Films with (110) faces, calculated mean nearest-neighbour distance and surface energy

This table holds calculated values of the mean nearest-neighbour distance and surface energy for 9 films with (110) faces. All calculations used PBEsol and were run in VASP.

| crystal | crystal structure | film | mean nearest-neighbour distance (Å) | surface energy (J/m²) |
|---|---|---|---|---|
| LuAu(110) | CsCl type | 9.8 Å | 2.91 | 1.18 |
| AlCu(110) | P4/mmm | 14.0 Å | 2.56 | 1.21 |
| ZrNiSn(110) | half-Heusler | 8.6 Å | 2.53 | 2.08 |
| NaBr(110) | rock salt | 12.5 Å | 2.90 | 0.29 |
| HgSe(110) | zinc blende | 6.5 Å | 2.61 | 0.23 |
| RuSi(110) | CsCl type | 8.2 Å | 2.47 | 1.95 |
| AlNiCu(110) | I4mm | 6.2 Å | 2.42 | 1.63 |
| SnSe(110) | rock salt | 19.2 Å | 2.87 | 0.43 |
| Al2CoIr(110) | Heusler | 8.3 Å | 2.48 | 2.25 |

As a rule, the surface energy tends to be lower where the mean nearest-neighbour distance is larger. Against the tendency, the surface energy of LuAu(110) is higher than that of HgSe(110) (1.18 J/m² against 0.23 J/m²), even though LuAu(110) has the larger mean nearest-neighbour distance (2.91 Å against 2.61 Å). With 2.91 Å and 2.90 Å, LuAu(110) and NaBr(110) are nearly equal in mean nearest-neighbour distance, yet the surface energy is 1.18 J/m² for LuAu(110) and 0.29 J/m² for NaBr(110). LuAu(110) has the largest mean nearest-neighbour distance in the table, 2.91 Å, and AlNiCu(110) the smallest, 2.42 Å.